### Calculated bulk modulus, shear modulus and longitudinal speed of sound, crystals of space group Imm2

The following table holds bulk modulus, shear modulus and longitudinal speed of sound of 8 crystals of space group Imm2, as computed with Stillinger-Weber in LAMMPS 22 Jul 2025.

```
crystal     bulk modulus (GPa)  shear modulus (GPa)  longitudinal speed of sound (km/s)
Hg5Te4Se                  43.8                14.96                                2.80
Zn2Hg3Te5                 47.1                16.85                                3.10
Zn3Hg2Se5                 59.5                23.32                                3.69
Zn5Te4Se                  61.4                24.60                                4.10
Zn4HgTeSe4                67.1                27.38                                4.15
Zn4CdTeSe4                65.3                28.01                                4.33
CdHg2S3                   65.9                29.33                                3.95
Zn5Te2Se3                 75.6                31.88                                4.66
```

We see a general tendency for a higher bulk modulus to go with a higher shear modulus. Compare Zn4HgTeSe4 with Zn4CdTeSe4: the bulk modulus of Zn4HgTeSe4 is higher (67.1 GPa against 65.3 GPa), and still its shear modulus is lower, at 27.38 GPa against 28.01 GPa. For the shear modulus, Zn5Te2Se3 leads the table with 31.88 GPa, and Hg5Te4Se comes last with 14.96 GPa. For the 5 entries that contain mercury, the mean shear modulus comes to 22.37 GPa. The other entries give 28.16 GPa.